**Results for crystals that contain antimony: volumes per atom**

This table collects the volumes per atom of 9 crystals that contain antimony. The values come from PET-MAD-S 1.6 calculations carried out in UPET. Mean atomic masses are taken from the formulas, not from the calculations.

\begin{tabular}{lrrr}
\hline
crystal & structure & mean atomic mass (u) & volume per atom (Å³) \\
\hline
CoSbS & Pmn2\_1 & 71 & 17.031 \\
Al8Sb4AsP3 & I-4m2 & 54 & 25.068 \\
GaSb2AsP2 & I-4m2 & 75 & 26.309 \\
Cs3KAg2BiSb & Pm & 123 & 41.050 \\
LaZnSbO & P4/nmm & 86 & 21.419 \\
BiSb & P2\_1/m & 165 & 34.332 \\
K4AgAuSb2 & C2/m & 88 & 34.020 \\
Cs2AuSbI6 & P4/mmm & 135 & 43.253 \\
Si5GeSb8 & Cc & 85 & 30.219 \\
\hline
\end{tabular}

Cs2AuSbI6 shows the largest volume per atom of the set, 43.253 Å³, and CoSbS the smallest, 17.031 Å³. A higher mean atomic mass generally goes with a larger volume per atom. LaZnSbO and GaSb2AsP2 depart from this. LaZnSbO has the higher mean atomic mass (86 u against 75 u), yet its volume per atom is smaller (21.419 Å³ against 26.309 Å³).